Collected below are the work function, surface energy and density of states near the Fermi level of 6 films with (001) faces, obtained from LDA calculations carried out with SIESTA.

| crystal | crystal structure | film | work function (eV) | surface energy (J/m²) | DOS within 0.2 eV of the Fermi level (states/eV per atom) |
|---|---|---|---|---|---|
| PdBiSb(001) | P-1 | 12.6 Å | 4.152 | 0.57 | 0.5 |
| Sr2CrO4(001) | I4/mmm | 18.8 Å | 2.242 | 0.87 | 0.4 |
| Ni3Sn2Sb2(001) | C2/m | 10.1 Å | 4.268 | 1.10 | 0.5 |
| MnAu2(001) | I4/mmm | 8.7 Å | 4.873 | 2.15 | 0.6 |
| PtMo(001) | Pmma | 19.6 Å | 5.264 | 2.84 | 0.8 |
| Pt2Mo(001) | Immm | 16.5 Å | 5.428 | 3.11 | 0.8 |

The highest surface energy in the table, 3.11 J/m², belongs to Pt2Mo(001), whereas PdBiSb(001) has the lowest, 0.57 J/m². The table shows a general tendency for the surface energy to rise with the work function, even if individual crystals depart from it. A comparison of PdBiSb(001) with Sr2CrO4(001) runs the other way. With 4.152 eV against 2.242 eV, the work function of PdBiSb(001) is larger, while its surface energy, 0.57 J/m² against 0.87 J/m², is lower.